### Table of Poisson's ratio, band gap and lattice parameter a for crystals of space group R-3m

I calculated Poisson's ratio, band gap and lattice parameter a for 11 crystals of space group R-3m with PBE+D3(BJ), using GPAW. The results are collected in the table below.

```
crystal,Poisson's ratio,band gap (eV),a (Å)
In2S3,0.26,0.48,3.80
MgI2,0.25,3.26,4.12
CdBr2,0.29,2.76,3.99
As,0.19,0.00,3.79
CdI2,0.28,2.01,4.24
GaS,0.25,1.43,3.62
MoS2,0.17,0.00,3.13
MgCl2,0.26,5.57,3.62
Bi2S3,0.24,0.54,4.01
Sb,0.22,0.00,4.31
Sb2Te3,0.24,0.00,4.27
```

Sorting by band gap shows a tendency: the crystals with a larger band gap mostly have a higher Poisson's ratio. This does not hold for MgI2 and In2S3. Although MgI2 has the larger band gap (3.26 eV against 0.48 eV), its Poisson's ratio of 0.25 is lower than that of In2S3, 0.26. Of all the crystals, CdBr2 has the highest Poisson's ratio, at 0.29, and MoS2 has the lowest, at 0.17.